For 20 crystals that contain gold, the table gives the net spin moment per atom, Fermi velocity and degree of spin polarisation near the Fermi level. These are calculated values, obtained with PBEsol in SIESTA.

| crystal | net moment per atom (μB) | mean Fermi velocity (×10⁵ m/s) | degree of spin polarisation (%) |
|---|---|---|---|
| Ni3Au (Pmmm) | 0.4 | 2.03 | 74 |
| NiAu (WC type) | 0.2 | 2.47 | 67 |
| Co2AuSn (P4/mmm) | 0.3 | 1.94 | 68 |
| MnAlAu2 (Heusler) | 1.0 | 8.05 | 28 |
| TiAu2 (I4/mmm) | 0.1 | 2.21 | 31 |
| VAuSeO (Pmm2) | 0.2 | 3.29 | 34 |
| CrAu3 (Cu3Au type) | 1.1 | 5.40 | 2 |
| Zn2CoAu (P4/mmm) | 0.1 | 4.32 | 17 |
| MnAu2 (I4/mmm) | 1.3 | 8.53 | 0 |
| NiAu (R-3m) | 0.2 | 2.90 | 68 |
| Fe2CoAu (Pmmm) | 1.7 | 3.27 | 54 |
| InCoAu2 (P3m1) | 0.4 | 2.73 | 67 |
| Ni3Au (R-3m) | 0.4 | 2.31 | 76 |
| CoAu2Sn (Heusler) | 0.4 | 2.25 | 70 |
| LaMnAu2 (P4/mmm) | 1.0 | 4.57 | 18 |
| NiAuPd2 (P3m1) | 0.3 | 2.27 | 66 |
| Zn2CrAu (P4/mmm) | 0.8 | 4.40 | 11 |
| MnZn2Au (P4/mmm) | 0.7 | 5.50 | 38 |
| MnAu2Sn (Heusler) | 1.0 | 8.18 | 37 |
| Mn2CoAu (P4/mmm) | 2.2 | 4.91 | 17 |

- In this table, Ni3Au (R-3m) has the highest degree of spin polarisation near the Fermi level, at 76 %, and MnAu2 the lowest, at 0 %.
- In general, crystals with a higher Fermi velocity have a lower degree of spin polarisation near the Fermi level, although the relation is only approximate.
- Compare NiAu (R-3m) and TiAu2. The Fermi velocity is higher for NiAu (R-3m) (2.90 ×10⁵ m/s against 2.21 ×10⁵ m/s), but the degree of spin polarisation near the Fermi level of NiAu (R-3m) is higher (68 % against 31 %), contrary to the trend.
- MnAu2Sn and Zn2CrAu also go against the tendency. The Fermi velocity of MnAu2Sn is higher (8.18 ×10⁵ m/s against 4.40 ×10⁵ m/s), but its degree of spin polarisation near the Fermi level (37 %) is higher than that of Zn2CrAu (11 %).
- The mean degree of spin polarisation near the Fermi level is 70 % for the 5 crystals that contain nickel and 33 % for all others.